### Work function and density of states near the Fermi level of films with (001) faces

We collect here the work function and density of states near the Fermi level of 11 films with (001) faces. Each value was computed with PBEsol using VASP 6.6.1.

```
crystal         crystal structure                     film  work function (eV)  DOS within 0.2 eV of the Fermi level (states/eV per atom)
Pt2SiGe(001)                 P2_1                    5.4 Å                 4.8                                                        0.3
CoPtSi2(001)                 P2_1                   14.1 Å                 5.0                                                        0.3
Zn2Al3(001)                  Immm                   21.2 Å                 4.2                                                        0.4
Cu3Au2(001)                  C2/m                    5.6 Å                 4.7                                                        0.4
W2MoSi6(001)                 Fmmm                   13.6 Å                 4.4                                                        0.4
TaWMoSi6(001)                   –  10 Å, Ta at the surface                 4.9                                                        0.4
MnS2(001)                   Fd-3m                    4.7 Å                 5.4                                                        0.5
Ni3Bi4(001)                  C2/m                   16.3 Å                 4.2                                                        0.6
Ta3Si4Ge2(001)                  –  13 Å, Si at the surface                 4.3                                                        0.6
Al2NiPt3(001)                   –   7 Å, Ni at the surface                 5.1                                                        0.8
Ru(001)                         –   9 Å, Ru at the surface                 5.0                                                        1.5
```

No systematic trend links the work function to the density of states near the Fermi level in this set.